Band gaps across a set of crystals of three elements

The table below lists the calculated band gaps of 17 crystals of three elements, obtained with HSE06@PBE in GPAW. The crystal structures had been relaxed beforehand with PBEsol. Note on the columns: the mean atomic mass is derived from the formula, not from the calculations.

```
crystal             mean atomic mass (u)  band gap (eV)
Sr2IN (R-3m)                        79.0          2.975
Ag3IBr2 (I4/mmm)                   101.7          1.605
ZrHfO4 (I4_1/a)                     55.6          6.279
ZrSi5N8 (F-43m)                     24.6          4.491
RbKS3 (Cmc2_1)                      44.1          2.393
CaCS3 (R-3c)                        29.7          2.443
Ca3MgS4 (Pm-3m)                     34.1          3.062
SiGe3C4 (P-43m)                     36.8          2.522
ZrHgS3 (R-3c)                       77.6          1.741
MgCd5Te6 (P3m1)                    112.7          1.691
MgTa2O6 (P4_2/mnm)                  53.6          4.796
Mg3AsN (Pnma)                       32.4          2.319
In2AsP (P-4m2)                      83.9          0.769
Zn2TeSe (Cm)                        84.3          1.842
Al2GaN3 (Imm2)                      27.6          4.582
NaYS2 (R-3m)                        44.0          3.326
LiHF2 (R-3m)                        11.5         10.541
```

Broadly, crystals with a larger band gap tend to have a lower mean atomic mass. Not every crystal follows this pattern. Compare ZrHfO4 and CaCS3, whose band gap values are 6.279 eV and 2.443 eV, respectively. Although the band gap of ZrHfO4 is larger, its mean atomic mass (55.6 u) is higher than that of CaCS3 (29.7 u). Of all entries, LiHF2 shows the largest band gap, 10.541 eV, and In2AsP the smallest, 0.769 eV.